# Properties of crystals that contain bismuth: bulk modulus, volume per atom and minimum optical phonon frequency

Calculations with PBEsol, performed in the unnamed code, provide the bulk modulus, volume per atom and minimum optical phonon frequency of the 13 crystals that contain bismuth shown below.

| crystal | structure | bulk modulus (GPa) | volume per atom (Å³) | min. optical phonon at Γ (cm⁻¹) |
|---|---|---|---|---|
| TaNbBi2 | Imm2 | 124.60 | 22.364 | 81 |
| Ca6SnBiN2 | Fm-3m | 58.81 | 22.672 | 81 |
| Ba2TaBiO6 | C2/m | 134.31 | 15.517 | 62 |
| TaNbBi2 | Cm | 124.98 | 22.357 | 57 |
| InBiS3 | R3c | 60.26 | 24.458 | 51 |
| Ga4Bi3Sb | I4mm | 45.36 | 25.290 | 45 |
| Gd2BiN | P4/nmm | 72.32 | 23.292 | 44 |
| Pt2Bi3Sb | R-3 | 100.85 | 24.583 | 43 |
| Al2In2BiAs3 | Pm | 55.11 | 27.538 | 42 |
| In2BiAs | I-42d | 44.34 | 32.664 | 29 |
| GaIn5BiP5 | Pmm2 | 61.15 | 26.233 | 14 |
| KBiO2 | R-3m | 74.17 | 17.187 | -52 |
| InBi2N3 | P-3m1 | 146.56 | 15.200 | -107 |

At 32.664 Å³, In2BiAs has the largest volume per atom in the table, and InBi2N3, at 15.200 Å³, has the smallest. A larger volume per atom tends to go with a lower bulk modulus, although the relation is not strict. Compared with Ca6SnBiN2, Pt2Bi3Sb has a larger volume per atom (24.583 Å³ versus 22.672 Å³) but a higher bulk modulus (100.85 GPa versus 58.81 GPa), contrary to the general pattern. With almost equal volume per atom values of 22.672 Å³ and 22.357 Å³, Ca6SnBiN2 and TaNbBi2 (Cm) nevertheless show distinctly different bulk modulus values, 58.81 GPa and 124.98 GPa.

Imaginary phonon frequencies appear in the table with a negative sign. Their presence means that the structure, as given, is not stable.